## Density of states near the Fermi level, bulk modulus and lattice parameter a across crystals with the rock-salt structure

The rows hold 9 crystals with the rock-salt structure. Their density of states near the Fermi level, bulk modulus and lattice parameter a are calculated values, obtained with r2SCAN in VASP 6.6.1. Mean atomic masses follow from the formulas. They are not results of the calculations.

| crystal | DOS within 0.2 eV of the Fermi level (states/eV per atom) | mean atomic mass (u) | bulk modulus (GPa) | a (Å) |
|---|---|---|---|---|
| InSb | 0.61 | 118 | 55 | 6.087 |
| GaSb | 0.55 | 96 | 64 | 5.742 |
| VC | 0.54 | 31 | 325 | 4.149 |
| SiSn | 0.51 | 73 | 73 | 5.617 |
| InSe | 0.48 | 97 | 58 | 5.864 |
| GaSe | 0.41 | 74 | 66 | 5.469 |
| GaS | 0.41 | 51 | 77 | 5.213 |
| GaTe | 0.39 | 99 | 54 | 5.861 |
| ScSb | 0.14 | 83 | 71 | 5.890 |

Density of states near the Fermi level and mean atomic mass show no clear relation in this table. InSb has the highest density of states near the Fermi level in the table, 0.61 states/eV per atom. ScSb has the lowest density of states near the Fermi level, 0.14 states/eV per atom. Compare GaSb (density of states near the Fermi level 0.55 states/eV per atom, mean atomic mass 96 u) with VC (density of states near the Fermi level 0.54 states/eV per atom, mean atomic mass 31 u). The density of states near the Fermi level is nearly equal, the mean atomic mass is not.